For 12 crystals that contain arsenic, we calculated the volume per atom and density with PBE in CP2K 2026.2, and the results are collected in the table below. Unlike the other columns, the mean atomic mass is obtained from the formula rather than from the calculations.

| crystal | volume per atom (Å³) | mean atomic mass (u) | density (g/cm³) |
|---|---|---|---|
| In4SbAsP2 (Pmm2) | 29.85 | 89.74 | 4.99 |
| Al2In5SbAs6 (Imm2) | 28.90 | 85.67 | 4.92 |
| In3AsP2 (C222_1) | 27.69 | 80.22 | 4.81 |
| MgCd5As4 (P-42m) | 26.96 | 88.60 | 5.46 |
| LuPb2AsS6 (P4/mmm) | 25.30 | 85.67 | 5.62 |
| Nb3As3IBr2 (Cm) | 24.43 | 87.80 | 5.97 |
| GaAlAs2 (Pmc2_1) | 23.84 | 61.64 | 4.29 |
| Ga2AsP (F-43m) | 22.45 | 61.34 | 4.54 |
| Cu3AsSe2S2 (Cmm2) | 20.67 | 60.95 | 4.90 |
| GaBSbAs (R3m) | 20.58 | 69.30 | 5.59 |
| AlGaAsN (I-4m2) | 16.66 | 46.41 | 4.63 |
| SiAs2O7 (P2_1/c) | 11.07 | 28.99 | 4.35 |

Among the crystals listed, the highest density is found for Nb3As3IBr2, at 5.97 g/cm³, while GaAlAs2 has the lowest, at 4.29 g/cm³. Crystals with a higher density tend to have a higher mean atomic mass as well. Exceptions do occur. LuPb2AsS6 has a higher density than In4SbAsP2 (5.62 g/cm³ against 4.99 g/cm³), yet its mean atomic mass is lower (85.67 u against 89.74 u). Despite heavier atoms, In4SbAsP2 falls below LuPb2AsS6 in density. Each atom of In4SbAsP2 occupies 29.85 Å³, compared with 25.30 Å³ in LuPb2AsS6, and since density is mean atomic mass over volume per atom, this larger volume decides the comparison.